This table covers 7 crystals of space group Imm2. Its columns give the lattice parameter c and band gap. The numbers come from vdW-DF3-opt2 calculations run in Quantum ESPRESSO.

```
crystal,c (Å),band gap (eV)
AlIn2Sb3,6.4336,0.00
Zn2CdS3,5.5731,1.46
Zn2CdSe3,5.8517,0.72
Zn2BeS3,5.2323,2.79
Zn2HgS3,5.6040,0.80
Al2W2S5O3,6.8198,0.00
AlIn2P3,5.7697,1.12
```

Let us compare averages. The 4 crystals that contain zinc have a mean band gap of 1.44 eV. The rest have a mean band gap of 0.37 eV. The band gap and the lattice parameter c tend to move in opposite directions. Where the band gap is larger, the lattice parameter c is usually smaller. A few crystals may not follow this. Be careful with this trend. For AlIn2P3, the band gap is 1.12 eV and the lattice parameter c is 5.7697 Å. For Zn2HgS3, the band gap is 0.80 eV and the lattice parameter c is 5.6040 Å. Here the larger band gap comes with a lattice parameter c that is larger.